## Comparing sheets that contain sulfur by energy above the bulk, electron affinity and ionisation energy

Using LDA in SIESTA 5.4.2, we calculated the energy above the bulk, electron affinity and ionisation energy of 11 sheets that contain sulfur, and the results are collected in the table below.

| crystal | form | energy above the bulk (J/m²) | electron affinity (eV) | ionisation energy (eV) |
|---|---|---|---|---|
| ZrSn2S6 | 2 layers | 0.23 | 6.007 | 6.654 |
| SnS2 | 2 layers | 0.28 | 5.410 | 6.635 |
| ZrSn3S8 | 2 layers | 0.29 | 6.051 | 6.590 |
| PdPtS4 | single layer | 0.60 | 5.253 | 6.400 |
| SiS2 | single layer | 0.24 | 5.090 | 6.353 |
| TaWS4 | single layer | 0.40 | 5.868 | 5.986 |
| Ga2SeS | 2 layers | 0.21 | 3.884 | 5.655 |
| W2Se3S | 2 layers | 0.29 | 4.315 | 5.648 |
| CrSBr | 2 layers | 0.20 | 5.431 | 5.560 |
| In4Te2SeS | 2 layers | 0.20 | 4.555 | 5.475 |
| PtSeS | 3 layers | 0.47 | 4.978 | 5.116 |

As far as this table goes, the energy above the bulk and the electron affinity seem to be unrelated.